The table below lists the maximum gap near the Fermi level and substitution energy of 11 point defects in crystals that contain scandium, all calculated with PBE in SIESTA.

| crystal | crystal structure | defect | max. gap near the Fermi level (eV) | substitution energy (eV) |
|---|---|---|---|---|
| Y3ScO6 | R3 | Hf-doped, cell of 30 atoms | 4.30 | 2.119 |
| ScNbO4 | Pmc2_1 | Ta-doped, cell of 24 atoms | 3.07 | -0.629 |
| ScAl2InO6 | R3 | Hf-doped, cell of 40 atoms | 3.01 | 1.435 |
| ScTaPb2O6 | Amm2 | Sb-doped, cell of 30 atoms | 2.43 | 2.076 |
| Sc2CdS4 | I-4 | Zn-doped, cell of 35 atoms | 2.33 | 4.137 |
| ScIn3O6 | R3 | Sn-doped, cell of 30 atoms | 1.64 | 0.904 |
| Sc2H3F3 | R32 | S-doped, cell of 32 atoms | 1.45 | 4.648 |
| Sc2InN3 | P-3m1 | O-doped, cell of 24 atoms | 1.06 | -2.242 |
| YScN2 | P3m1 | Cd-doped, cell of 36 atoms | 0.49 | 5.748 |
| Sc5InN6 | Cmmm | O-doped, cell of 24 atoms | 0.46 | -2.661 |
| ScNiSb | half-Heusler | Co-doped, cell of 24 atoms | 0.33 | 0.677 |

Knowing the maximum gap near the Fermi level of a crystal here says little about its substitution energy. Co-doped ScNiSb has the smallest maximum gap near the Fermi level in the set, 0.33 eV, while that of Hf-doped Y3ScO6 is the largest, at 4.30 eV.